The table lists the electron affinity, minimum direct gap and ionisation energy of 9 films with (0001) faces, calculated with PBEsol in Quantum ESPRESSO. The crystal structures had been relaxed beforehand with PBE.

| crystal | crystal structure | film | electron affinity (eV) | minimum direct gap (eV) | ionisation energy (eV) |
|---|---|---|---|---|---|
| MgSiO3(0001) | R-3 | 9.1 Å | 1.123 | 4.23 | 5.2 |
| Al2O3(0001) | R-3c | 4.4 Å | 2.261 | 3.37 | 5.6 |
| MgO(0001) | P6_3/mmc | 12.7 Å | 2.303 | 3.32 | 5.6 |
| Si(0001) | P6_3/mmc | 19.1 Å, H-capped | 3.945 | 1.06 | 4.5 |
| In2O3(0001) | R-3c | 4.9 Å | 4.566 | 1.12 | 5.7 |
| Ge15As2N18(0001) | – | 8 Å, As at the surface | 4.666 | 0.94 | 5.6 |
| Ge15P2N18(0001) | – | 8 Å, P at the surface | 4.834 | 0.94 | 5.8 |
| Ge3N4(0001) | – | 8 Å, N at the surface | 5.295 | 0.68 | 6.0 |
| SnO2(0001) | P3_121 | 12.8 Å | 5.995 | 1.43 | 7.4 |

- The smallest minimum direct gap, 0.68 eV, belongs to Ge3N4(0001), and the largest, 4.23 eV, to MgSiO3(0001).
- Crystals with a larger electron affinity tend to have a smaller minimum direct gap.
- One departure from this trend concerns SnO2(0001) and Ge15As2N18(0001). Although the electron affinity of SnO2(0001) is larger (5.995 eV versus 4.666 eV), its minimum direct gap is larger (1.43 eV versus 0.94 eV).
- A mean minimum direct gap of 2.69 eV is found for the 5 crystals that contain oxygen, compared with 0.91 eV for all others.